**Transverse speed of sound, Poisson's ratio, elastic constant C13 and elastic constant C12 for a set of crystals of two elements**

The following 20 crystals of two elements were calculated with PBE in the unnamed code, and the table gives their transverse speed of sound, Poisson's ratio, elastic constant C13 and elastic constant C12.

| crystal | transverse speed of sound (km/s) | Poisson's ratio | C13 (GPa) | C12 (GPa) |
|---|---|---|---|---|
| SnO2 (P3_221) | 1.22 | 0.3122 | 10 | 11.42 |
| NaBi (P4/mmm) | 1.50 | 0.2800 | 13 | 10.92 |
| ZnTe (wurtzite) | 2.01 | 0.2812 | 22 | 31.06 |
| TlPb (R-3m) | 0.88 | 0.3849 | 25 | 27.88 |
| WO3 (P6/mmm) | 4.25 | 0.2362 | 31 | 86.85 |
| Ge3Pb (P-4m2) | 2.01 | 0.2621 | 32 | 21.14 |
| Si5Sn (P3m1) | 3.91 | 0.2322 | 34 | 43.06 |
| NbPb2 (P6_222) | 1.93 | 0.2772 | 51 | 47.46 |
| ZrBe5 (P6/mmm) | 5.61 | 0.1538 | 53 | 81.91 |
| CaCu5 (P6/mmm) | 2.52 | 0.3053 | 66 | 62.88 |
| Ga2O3 (R-3) | 3.64 | 0.2895 | 73 | 138.09 |
| NbSi2 (P6_222) | 5.02 | 0.1822 | 78 | 69.39 |
| CaNi5 (P6/mmm) | 3.13 | 0.2782 | 82 | 79.44 |
| WGe2 (I4/mmm) | 3.35 | 0.1938 | 85 | 117.84 |
| TaP (I4_1md) | 3.36 | 0.2467 | 127 | 152.12 |
| TiO2 (rutile) | 5.13 | 0.2762 | 148 | 168.61 |
| FeO (R-3m) | 2.93 | 0.3648 | 158 | 114.41 |
| CoO (R-3m) | 3.28 | 0.3300 | 173 | 113.44 |
| SiO2 (P4_2/mnm) | 6.94 | 0.2018 | 177 | 161.84 |
| Cr7W6 (R-3m) | 2.73 | 0.3392 | 186 | 242.90 |

A higher elastic constant C13 mostly goes with a higher elastic constant C12 in this set. CaCu5 and WO3 do not follow this tendency. CaCu5 has the higher elastic constant C13 (66 GPa against 31 GPa), but its elastic constant C12 (62.88 GPa) is lower than that of WO3 (86.85 GPa). A mean elastic constant C12 of 149.20 GPa is found for the 3 crystals that contain tungsten, and one of 78.53 GPa for the rest. The elastic constant C12 ranges from 10.92 GPa for NaBi to 242.90 GPa for Cr7W6.